We calculated the surface energy and mean nearest-neighbour distance of 13 films that contain oxygen with CHGNet 0.3.0+D3(BJ), using the chgnet package, and collected the results in the table.

```
crystal        crystal structure    film  surface energy (J/m²)  mean nearest-neighbour distance (Å)
HfTiO4(001)                 C2/m   6.5 Å                   0.67                               1.8967
HfGeO4(100)                 Cmmm   9.8 Å                   1.13                               1.9139
ZrHfO4(010)               P2_1/m   5.4 Å                   1.65                               2.0551
LiNbO3(0001)                 R-3  14.2 Å                   0.49                               1.9288
CdSe2O5(001)                C2/c  13.1 Å                   0.30                               1.7837
Sr2NiWO6(100)               I4/m   8.4 Å                   1.40                               2.0006
GeSnO4(010)                 Cmmm  13.1 Å                   1.16                               1.9387
SrTiO3(100)               I4/mcm   8.2 Å                   1.25                               2.0102
Ga2O3(0001)                 R-3c   4.5 Å                   0.90                               1.8387
MgZnO2(11-20)               R-3m   4.6 Å                   2.02                               2.0339
TaBiO4(110)             I4_1/amd   8.0 Å                   0.77                               1.9407
TaNbO5(010)               P2_1/m   9.6 Å                   0.75                               1.8870
LiCoO2(11-20)               R-3m   5.7 Å                   1.28                               1.8944
```

Among these crystals, CdSe2O5(001) has the lowest surface energy (0.30 J/m²) and MgZnO2(11-20) the highest (2.02 J/m²). As a rule, the larger the mean nearest-neighbour distance, the higher the surface energy, though not without exceptions. LiCoO2(11-20) and TaBiO4(110) break the rule: TaBiO4(110) has a larger mean nearest-neighbour distance (1.9407 Å against 1.8944 Å) and still a lower surface energy (0.77 J/m² against 1.28 J/m²).